Progress table: electron affinity and band gap of single layers

Below are the electron affinity and band gap for 16 single layers. I obtained every value from TPSS calculations run in VASP 6.6.1.

```
crystal,electron affinity (eV),band gap (eV)
BN,0.98,4.81
AlB3N4,1.31,4.25
AlBN2,1.77,3.58
AlN,2.21,3.12
Al3BN4,2.22,3.13
MnBi2Te4,3.99,0.88
Sb2Te3,4.27,0.76
BiSb3Te4S2,4.35,0.81
BiSb3Te4SeS,4.37,0.72
PbBi2Te4,4.40,1.10
BiSb3Te4Se2,4.40,0.73
NiI2,4.83,0.56
Sb2Se3,4.91,0.60
Sn3Te2S4,5.15,0.87
Sb2S3,5.16,0.75
Sn3Se2S4,5.18,1.39
```

On the whole, a smaller band gap is mostly found in the crystals whose electron affinity is larger. I note an exception in Sn3Se2S4 compared with BiSb3Te4SeS: its electron affinity is larger (5.18 eV versus 4.37 eV), while its band gap is larger (1.39 eV versus 0.72 eV). The 5 crystals that contain nitrogen have a mean electron affinity of 1.70 eV, while the others average 4.64 eV.